**Results for crystals of space group Fmm2: lattice parameter a and density**

The following table holds the lattice parameter a and density of 9 crystals of space group Fmm2. All values come from calculations with PET-MAD-S 1.6+D3(BJ) in UPET.

| crystal | a (Å) | density (g/cm³) |
|---|---|---|
| Ga6Cu2As3PTe4 | 8.130 | 5.609 |
| Al3GaAs2P2 | 7.843 | 3.526 |
| Zn2GeSe2S2 | 7.744 | 4.514 |
| ZnAl2P2I2 | 7.696 | 3.834 |
| Cu2WSe2S2 | 7.593 | 5.690 |
| Zr2TiSnN4Cl4 | 6.964 | 3.933 |
| AlB6N7 | 6.517 | 2.387 |
| HfSi3O8 | 5.419 | 2.677 |
| ZrSi3O8 | 5.415 | 2.066 |

- The table shows a tendency for the density to increase with the lattice parameter a.
- A comparison of Al3GaAs2P2 and Cu2WSe2S2 runs against this tendency. Al3GaAs2P2 has the larger lattice parameter a of the two (7.843 Å against 7.593 Å), while its density (3.526 g/cm³) is lower than that of Cu2WSe2S2 (5.690 g/cm³).
- The lattice parameter a barely separates ZnAl2P2I2 (7.696 Å) from Cu2WSe2S2 (7.593 Å), while the density does: 3.834 g/cm³ against 5.690 g/cm³.
- The density spans from 2.066 g/cm³ for ZrSi3O8 to 5.690 g/cm³ for Cu2WSe2S2.